**Point defects in crystals that contain gallium: defect formation energy, outward shift of the neighbours, maximum gap near the Fermi level and maximum shift of a host atom**

This entry records defect formation energy, outward shift of the neighbours, maximum gap near the Fermi level and maximum shift of a host atom for 13 point defects in crystals that contain gallium. None of the values are measured: each comes from a PBEsol calculation in VASP.

```
crystal      crystal structure                                                      defect  defect formation energy (eV)  mean outward shift of neighbours (Å)  max. gap near the Fermi level (eV)  max. shift of a host atom (Å)
AlGa2N3                   P3m1                   N vacancy (site 4 of 6), cell of 47 atoms                          5.69                                -0.025                                 2.3                           0.09
AlGaIn2N4                 P3m1           Al-on-Ga antisite (site 1 of 2), cell of 48 atoms                         -1.64                                -0.050                                 0.2                           0.05
AlGa3P4                   P3m1           Al-on-Ga antisite (site 3 of 3), cell of 32 atoms                         -0.34                                 0.004                                 1.4                           0.01
GaInO3                     R3c                         In-on-Ga antisite, cell of 40 atoms                          1.02                                 0.116                                 1.7                           0.15
Al2Ga3As3P2                R3m  As-on-P antisite (next to 3 Al and 1 Ga), cell of 30 atoms                          0.23                                 0.062                                 0.9                           0.06
Ga5InN6                     Cm                  Ga vacancy (site 5 of 5), cell of 35 atoms                          7.51                                 0.196                                 0.8                           0.29
GaInN2                  Pmc2_1                                Ga vacancy, cell of 31 atoms                          7.58                                 0.252                                 0.3                           0.30
MgGa2GeN4                 Pmm2                         Ga-on-Mg antisite, cell of 32 atoms                          1.55                                -0.084                                 1.1                           0.11
InGaZnO4                   R3m                         In-on-Zn antisite, cell of 28 atoms                          0.82                                 0.085                                 1.2                           0.11
LaGaO3                    R-3c                                Ga vacancy, cell of 29 atoms                          8.87                                 0.050                                 3.8                           0.24
GaInAs2                    R3m        As vacancy (next to 3 Ga and 1 In), cell of 27 atoms                          2.83                                -0.154                                 0.3                           1.06
GaAlP2                    P3m1                  Al vacancy (site 2 of 3), cell of 35 atoms                          4.91                                -0.213                                 1.0                           0.22
Al2GaN3                     Cm                   N vacancy (site 2 of 6), cell of 35 atoms                          6.08                                -0.014                                 2.4                           0.07
```

The defect formation energy is highest for the Ga vacancy in LaGaO3 (8.87 eV) and lowest for the Al-on-Ga antisite in AlGaIn2N4 (-1.64 eV). On the whole, crystals with a larger maximum shift of a host atom also have a higher defect formation energy. The tendency is not without exceptions. Compare the In-on-Ga antisite in GaInO3 and the N vacancy in Al2GaN3. Although the In-on-Ga antisite in GaInO3 has the larger maximum shift of a host atom (0.15 Å, with 0.07 Å for the N vacancy in Al2GaN3), its defect formation energy is lower, at 1.02 eV against 6.08 eV. A further case: the As vacancy in GaInAs2 has a larger maximum shift of a host atom than the Ga vacancy in LaGaO3 (1.06 Å as opposed to 0.24 Å), and yet the defect formation energy of the As vacancy in GaInAs2, 2.83 eV, is lower than that of the Ga vacancy in LaGaO3, 8.87 eV. For the defect energies, atoms are exchanged with the pure elements, and the defects carry no charge.